This table holds calculated density of states near the Fermi level, mean nearest-neighbour distance, work function and net spin moment per atom for 7 films with (10-10) faces. I ran the calculations in SIESTA at the AM05 level.

```
crystal,film,DOS within 0.2 eV of the Fermi level (states/eV per atom),mean nearest-neighbour distance (Å),work function (eV),net moment per atom (μB)
Mn2Fe4Ni3(10-10),"10 Å, Mn at the surface",1.2,2.41,3.535,2.2
Fe2Ni(10-10),"10 Å, Fe at the surface",1.1,2.35,3.929,2.0
CrPdSiSb(10-10),"7 Å, Si at the surface",0.6,2.52,4.286,0.8
CrPdSb2(10-10),"7 Å, Sb at the surface",0.6,2.69,4.533,0.8
Fe4Ni3Ru2(10-10),"10 Å, Ru at the surface",1.4,2.40,4.616,1.4
CrPdSbAs(10-10),"7 Å, As at the surface",0.6,2.57,4.724,0.7
CrPdSbP(10-10),"7 Å, P at the surface",0.6,2.50,4.776,0.7
```

Separating out the 4 crystals that contain palladium gives a mean net spin moment per atom of 0.8 μB for them and 1.9 μB for the rest. As a rule, the work function falls as the net spin moment per atom rises in this table, though not in every case. I note Fe4Ni3Ru2(10-10) and CrPdSiSb(10-10) as one departure from the rule. The net spin moment per atom of Fe4Ni3Ru2(10-10) (1.4 μB) is larger than that of CrPdSiSb(10-10) (0.8 μB), and still its work function, 4.616 eV, is larger than 4.286 eV.